The following table holds calculated distance to the site's neighbours, substitution energy and change in volume per atom for 11 point defects in crystals that contain hafnium. We run all calculations with PET-OMat-S+D3(BJ) in UPET.

```json
[
  {"crystal": "Sr2ZrHfO6", "crystal structure": "I4/m", "defect": "La-doped, cell of 30 atoms", "mean distance to neighbours (Å)": 2.672, "substitution energy (eV)": -0.08, "change in volume (%)": -0.12},
  {"crystal": "SrHfSb2Te2", "crystal structure": "P4mm", "defect": "Sn-doped, cell of 24 atoms", "mean distance to neighbours (Å)": 3.011, "substitution energy (eV)": 0.21, "change in volume (%)": -0.12},
  {"crystal": "ZrHf2Se6", "crystal structure": "C2/m", "defect": "Te-doped, cell of 54 atoms", "mean distance to neighbours (Å)": 2.864, "substitution energy (eV)": 0.83, "change in volume (%)": 0.60},
  {"crystal": "HfSn4Se3S7", "crystal structure": "Cm", "defect": "As-doped, cell of 30 atoms", "mean distance to neighbours (Å)": 2.712, "substitution energy (eV)": 1.45, "change in volume (%)": -0.42},
  {"crystal": "HfSeS", "crystal structure": "P3m1", "defect": "Ta-doped, cell of 27 atoms", "mean distance to neighbours (Å)": 2.541, "substitution energy (eV)": 1.90, "change in volume (%)": -2.10},
  {"crystal": "HfO2", "crystal structure": "P4_2/nmc", "defect": "Er-doped, cell of 24 atoms", "mean distance to neighbours (Å)": 2.261, "substitution energy (eV)": 2.02, "change in volume (%)": 1.89},
  {"crystal": "ZrHfBr8", "crystal structure": "P2", "defect": "S-doped, cell of 40 atoms", "mean distance to neighbours (Å)": 2.248, "substitution energy (eV)": 2.23, "change in volume (%)": -0.22},
  {"crystal": "Zr2Hf3Se10", "crystal structure": "P-3m1", "defect": "Sb-doped, cell of 45 atoms", "mean distance to neighbours (Å)": 2.893, "substitution energy (eV)": 2.53, "change in volume (%)": 0.06},
  {"crystal": "HfTiO4", "crystal structure": "F-43m", "defect": "Er-doped, cell of 24 atoms", "mean distance to neighbours (Å)": 2.091, "substitution energy (eV)": 2.56, "change in volume (%)": 3.20},
  {"crystal": "HfS3", "crystal structure": "P2_1/m", "defect": "Ge-doped, cell of 32 atoms", "mean distance to neighbours (Å)": 2.815, "substitution energy (eV)": 4.06, "change in volume (%)": 0.08},
  {"crystal": "Mg2HfGeO6", "crystal structure": "R3", "defect": "Ga-doped, cell of 40 atoms", "mean distance to neighbours (Å)": 2.032, "substitution energy (eV)": 6.07, "change in volume (%)": -0.68}
]
```

Sorting by distance to the site's neighbours does not bring the change in volume per atom values into any clear order. Of all crystals in the table, Er-doped HfTiO4 has the largest change in volume per atom (3.20 %) and Ta-doped HfSeS the smallest (−2.10 %). We treat the defects as neutral and compute their energies for atom exchange with the pure elements.